A table of elastic constant C33 and volume per atom for crystals that contain zirconium

The table below lists the elastic constant C33 and volume per atom of 10 crystals that contain zirconium, all calculated with MACE-MPA-0 in MACE 0.3.16.

```
crystal     structure  C33 (GPa)  volume per atom (Å³)
ZrTaNbO6         P3m1     312.27                10.838
Zr2Hf3O10      I4/mmm     550.49                11.105
ZrHf3Nb2N6      P-3m1     387.26                11.558
Zr3Ta2CrC6       P3m1     507.75                11.631
Zr3CN             R32     330.02                15.058
ZrAlSiC        P4/mmm     175.27                15.760
Zr2V3Mn          R-3m     190.38                16.012
EuZrSO2        P4/mmm      81.90                18.017
ScZrAg6         P-6m2     167.53                18.820
ZrNbSi           P3m1     156.54                19.448
```

The volume per atom ranges from 10.838 Å³ for ZrTaNbO6 up to 19.448 Å³ for ZrNbSi. The elastic constant C33 and the volume per atom tend to move in opposite directions: where the elastic constant C33 is higher, the volume per atom is usually smaller. Zr3Ta2CrC6 and ZrTaNbO6 go against this tendency. Zr3Ta2CrC6 has the higher elastic constant C33 (507.75 GPa against 312.27 GPa), yet its volume per atom is larger: 11.631 Å³ against 10.838 Å³.